The table below lists the formation energy, density, volume per atom and maximum atomic spin moment of 11 crystals that contain manganese, as calculated with PBE in VASP 6.6.1.

```
crystal,structure,formation energy (eV/atom),density (g/cm³),volume per atom (Å³),max. spin moment of an atom (μB)
MnCdS2,P3m1,-0.571,3.99,24.10,4.4
NaMn2InSe4,I-42m,-0.632,4.21,27.80,4.1
MnZnTe2,R3m,-0.270,5.06,30.81,4.3
MnZn2Te3,Imm2,-0.343,5.20,30.25,4.2
Mn6Zn2CN,P4/mmm,-0.137,7.30,11.06,1.8
MnGa,P4/mmm,-0.145,7.69,13.46,2.5
Mn3IrP,P-4m2,0.155,8.04,16.02,3.0
Mn3Fe2,I4/mmm,0.093,8.26,11.12,2.1
MnCd2Cu,P4/mmm,0.178,8.27,17.24,3.7
MnRuAs,P-62m,-0.197,8.63,14.82,3.6
MnCu7Bi4,Amm2,0.124,10.06,18.37,3.4
```

The density ranges from 3.99 g/cm³ for MnCdS2 to 10.06 g/cm³ for MnCu7Bi4. On the whole, the crystals with the higher density are also those with the higher formation energy. MnRuAs and Mn3IrP form an exception: with density values of 8.63 g/cm³ and 8.04 g/cm³, the formation energy of MnRuAs (-0.197 eV/atom) is lower than that of Mn3IrP (0.155 eV/atom).

Volumes calculated with PBE are usually slightly larger than measured ones, so the densities come out slightly too low.